For 9 crystals of space group I-42m that contain oxygen, the formation energy, density and mean nearest-neighbour distance shown below come from calculations with SevenNet-0, run in SevenNet 0.13.0. Unlike the other columns, the mean atomic mass needs no calculation, since the formula alone fixes it. Not every crystal listed here is guaranteed to be makeable. Calculations of this kind cannot settle that, and some exist only on paper.

| crystal | mean atomic mass (u) | formation energy (eV/atom) | density (g/cm³) | mean nearest-neighbour distance (Å) |
|---|---|---|---|---|
| SrSn2PbO6 | 62.8 | -1.84 | 7.5 | 2.20 |
| ZrAl2PbO6 | 44.8 | -2.57 | 7.0 | 2.01 |
| KScHf2O6 | 53.7 | -3.18 | 7.0 | 2.16 |
| SrHfAl2O6 | 41.6 | -3.06 | 6.7 | 1.99 |
| TiAl2PbO6 | 40.5 | -2.40 | 6.5 | 1.98 |
| SrNbAl2O6 | 33.0 | -2.71 | 5.3 | 2.00 |
| NaLaZr2O6 | 44.0 | -3.14 | 5.2 | 2.20 |
| KScNb2O6 | 36.6 | -2.53 | 4.9 | 2.13 |
| Rb3NbO8 | 39.8 | -1.39 | 3.7 | 1.90 |

Where the density is higher, the mean atomic mass is mostly higher too. TiAl2PbO6 and NaLaZr2O6 go against this tendency. TiAl2PbO6 has the higher density (6.5 g/cm³ against 5.2 g/cm³), yet its mean atomic mass is lower than that of NaLaZr2O6: 40.5 u compared with 44.0 u. Why would NaLaZr2O6 be less dense than TiAl2PbO6 when its atoms are heavier? Its volume per atom is 14.0 Å³, against 10.4 Å³ for TiAl2PbO6, and that accounts for the difference. A further case is SrNbAl2O6 set beside Rb3NbO8. Here the higher density belongs to SrNbAl2O6, 5.3 g/cm³ against 3.7 g/cm³, yet SrNbAl2O6 comes out with a mean atomic mass of 33.0 u, which is lower than the 39.8 u of Rb3NbO8. Roomier packing explains it. In Rb3NbO8 the volume per atom is 18.0 Å³, while in SrNbAl2O6 it is 10.4 Å³, so Rb3NbO8 ends up less dense despite its heavier atoms. On average, the density comes to 4.6 g/cm³ for the 3 crystals that contain niobium, and to 6.7 g/cm³ for the rest. Looking at density alone, SrSn2PbO6 leads with 7.5 g/cm³, and Rb3NbO8 trails with 3.7 g/cm³.